Here you will find calculated values of the maximum atomic spin moment, formation energy and volume per atom for 10 crystals of four elements. The calculations were done with PBE+U in VASP.

| crystal | structure | max. spin moment of an atom (μB) | formation energy (eV/atom) | volume per atom (Å³) |
|---|---|---|---|---|
| Mn3CoCu2O8 | P2/c | 3.9 | -1.56 | 10.76 |
| Na2Li3VO5 | C2/c | 0.0 | -2.21 | 11.49 |
| Mg8FeCoO10 | Cm | 3.7 | -2.67 | 12.28 |
| V2InSbO6 | P1 | 2.6 | -2.03 | 12.29 |
| LiNiAs2O7 | P2_1 | 1.4 | -1.61 | 13.03 |
| Na2MnNiF7 | Imma | 3.8 | -2.77 | 13.08 |
| Rb2VCuO4 | Cmc2_1 | 0.0 | -1.99 | 18.41 |
| Rb2ZrMn3F12 | R-3m | 4.7 | -3.30 | 19.03 |
| Cs2RbMnF7 | P4/mbm | 3.0 | -2.90 | 20.48 |
| EuNb6GeSn4 | R-3m | 6.7 | -0.24 | 21.36 |

The highest formation energy in the table belongs to EuNb6GeSn4, at -0.24 eV/atom. The lowest belongs to Rb2ZrMn3F12, at -3.30 eV/atom. There is no clear connection between the volume per atom and the formation energy among these crystals.